For 6 sheets that contain cadmium, the table gives the electron affinity and minimum direct gap, as calculated with PBE+D3(BJ) in the unnamed plane-wave code.

```
crystal                               form  electron affinity (eV)  minimum direct gap (eV)
ZnCd3Se4                          2 layers                   4.444                      1.4
MgCdI4                            4 layers                   3.961                      2.5
CaCdI4                            4 layers                   4.096                      2.5
CdBr2     turned 180°, Br over a deeper Br                   4.130                      3.1
CaCdBr4                           2 layers                   4.108                      3.3
CdCl2                             4 layers                   4.344                      3.6
```

CdCl2 has the largest minimum direct gap in the table, 3.6 eV, and ZnCd3Se4 the smallest, 1.4 eV. Electron affinity and minimum direct gap appear unrelated in these data.